Computed band gaps across crystals that contain chlorine

Runs with PBE in Elk give the band gaps of 8 crystals that contain chlorine shown below. Unlike the other values, the mean atomic mass follows directly from the formula. PBE usually underestimates band gaps compared with measurement.

| crystal | mean atomic mass (u) | band gap (eV) |
|---|---|---|
| LiCl (rock salt) | 21 | 6.252 |
| AlCl3 (P321) | 33 | 2.499 |
| AlCl3 (ReO3 type) | 33 | 0.564 |
| Na3LiBr2Cl2 (Cmm2) | 38 | 4.271 |
| MgCuPCl (P4/mmm) | 39 | 0.000 |
| Rb2WCl6 (Fm-3m) | 63 | 0.000 |
| Cs2WCl6 (Fm-3m) | 74 | 0.000 |
| CsHgCl3 (cubic perovskite) | 88 | 0.000 |

A higher mean atomic mass mostly comes with a smaller band gap. Exceptions exist, among them Na3LiBr2Cl2 and AlCl3 (ReO3 type). The mean atomic mass of Na3LiBr2Cl2 is higher (38 u versus 33 u), while its band gap is larger (4.271 eV versus 0.564 eV).